# Volume per atom and density of crystals of space group P3m1

This table lists the volume per atom and density of 17 crystals of space group P3m1, which I calculated with rev-vdW-DF2 in VASP.

```
crystal	volume per atom (Å³)	density (g/cm³)
Re2Mo2SeS7	17.93	6.7
TaWMo2Te8	25.76	8.5
Sn2Se3S	25.48	5.5
Pb3As4P2I4	35.51	5.4
TaWSeS3	19.27	7.8
Si4GeSn2C5	13.99	4.8
AlGa4InN6	12.07	5.8
NbWTe2Se2	23.55	8.1
Re2W2Se7S	20.03	9.2
HfSn3Se5S3	24.79	5.7
SiGe4C3	14.87	4.9
PtAsF	16.73	9.6
Ga2InB3P6	16.72	3.9
VMo3SeS7	17.97	4.9
Nb2Si3Sn2C3	15.45	5.8
Hf2Si6Ge3C5	14.54	5.7
As2PCl	21.15	4.2
```

The density ranges from 3.9 g/cm³ for Ga2InB3P6 up to 9.6 g/cm³ for PtAsF. The volume per atom and the density do not follow each other in any clear way here. Throughout this data set, density equals mean atomic mass divided by volume per atom. If the mass is in u and the volume in Å³, a factor of 1.6605 turns the quotient into g/cm³. The mean density comes to 8.4 g/cm³ over the 4 crystals that contain tungsten, and to 5.6 g/cm³ over all others.